### Crystals with the half-Heusler structure that contain gold compared by shear modulus, elastic constant C11, lattice parameter a and elastic constant C44

What this table holds is the shear modulus, elastic constant C11, lattice parameter a and elastic constant C44 of 6 crystals with the half-Heusler structure that contain gold. None of it is measured: every value comes from PBEsol calculations run in the unnamed plane-wave code.

| crystal | shear modulus (GPa) | C11 (GPa) | a (Å) | C44 (GPa) |
|---|---|---|---|---|
| InAgAu | 1.7 | 90.64 | 6.370 | 1.89 |
| AlCuAu | 2.8 | 131.20 | 5.809 | 1.22 |
| LiGaAu | 4.4 | 70.64 | 6.009 | 4.23 |
| ZnGaAu | 10.5 | 104.45 | 6.019 | 15.79 |
| InAuSn | 16.9 | 99.81 | 6.601 | 16.04 |
| AlGaAu | 28.5 | 128.44 | 6.022 | 39.55 |

If you run down the column, AlGaAu has the highest shear modulus at 28.5 GPa, and InAgAu has the lowest at 1.7 GPa. The shear modulus and the elastic constant C44 go the same way on the whole, in that the higher the one, the higher the other, as a rule rather than without fail. The tendency does not hold for every pair. AlCuAu has the higher shear modulus (2.8 GPa against 1.7 GPa for InAgAu), yet its elastic constant C44 of 1.22 GPa is lower than that of InAgAu, at 1.89 GPa.